### Calculated density and volume per atom of crystals that contain palladium

We calculated the density and volume per atom of 9 crystals that contain palladium at the PBEsol level with GPAW. The values are listed in the table below. We note that the mean atomic mass follows from the composition and was not computed.

```
crystal	structure	density (g/cm³)	mean atomic mass (u)	volume per atom (Å³)
Ag5Pd4Sn3	P3m1	10.76	110.10	16.988
PdPtAs4	C2	8.55	100.20	19.466
PdSbS	P2_13	7.38	86.75	19.527
Pd4SiGe3	Pm	8.97	83.96	15.538
MgPd5P	P4/mmm	9.39	83.91	14.835
Ag2PdO2	Immm	8.82	70.83	13.342
PdSi	I4/mcm	5.78	67.25	19.323
Co7Pd	Fmmm	9.72	64.87	11.087
LiGa2Pd	Pm-3m	7.25	63.20	14.472
```

The values of volume per atom span the interval between 11.087 Å³, for Co7Pd, and 19.527 Å³, for PdSbS. Crystals with a higher mean atomic mass generally also have a larger volume per atom, although the trend is not without exceptions. Ag5Pd4Sn3 and PdSbS depart from this trend: Ag5Pd4Sn3 has the higher mean atomic mass (110.10 u against 86.75 u), yet its volume per atom is smaller (16.988 Å³ against 19.527 Å³).